For this entry we calculated the effective electron mass, minimum direct gap and effective hole mass of 10 crystals of four elements, using r2SCAN as implemented in VASP. The crystal structures were relaxed beforehand with PBE, not with the method used for these values. The mean atomic mass column is taken from the formula, not from any of the runs.

| crystal | structure | mean atomic mass (u) | electron mass (mₑ) | minimum direct gap (eV) | hole mass (mₑ) |
|---|---|---|---|---|---|
| Ga6SbAsP4 | Cm | 61.6 | 0.09 | 0.49 | 0.2 |
| GePb4Te2Se3 | Cm | 139.4 | 0.24 | 0.67 | 0.2 |
| MgPb4Te2Se3 | R3m | 134.5 | 0.23 | 0.98 | 0.2 |
| Al2Ga2InAs5 | Cm | 68.3 | 0.07 | 1.00 | 0.2 |
| Al2Ga5As5P2 | R3m | 59.9 | 0.09 | 1.09 | 0.2 |
| Zn2AlCuSe4 | I-42m | 67.1 | 0.13 | 1.28 | 0.4 |
| Mg2Cd3SeS4 | R3m | 59.3 | 0.20 | 1.45 | 0.5 |
| Y2GaInO6 | P-6m2 | 45.8 | 0.40 | 2.98 | 1.2 |
| LaLuGa2O6 | P4/mmm | 54.9 | 0.57 | 3.75 | 0.9 |
| Li2AlGaO4 | C2/m | 21.8 | 0.47 | 5.51 | 1.2 |

The minimum direct gap and the effective hole mass mostly rise together here, with a few crystals out of step. For LaLuGa2O6 and Y2GaInO6 the rule breaks down. The minimum direct gap is 3.75 eV for LaLuGa2O6 and 2.98 eV for Y2GaInO6, while the effective hole mass is 0.9 mₑ for LaLuGa2O6 and 1.2 mₑ for Y2GaInO6, so the effective hole mass of LaLuGa2O6 is smaller. The minimum direct gap ranges from 0.49 eV for Ga6SbAsP4 up to 5.51 eV for Li2AlGaO4. Split the table in two: the 3 crystals that contain oxygen average 4.08 eV in minimum direct gap, and the rest average 0.99 eV.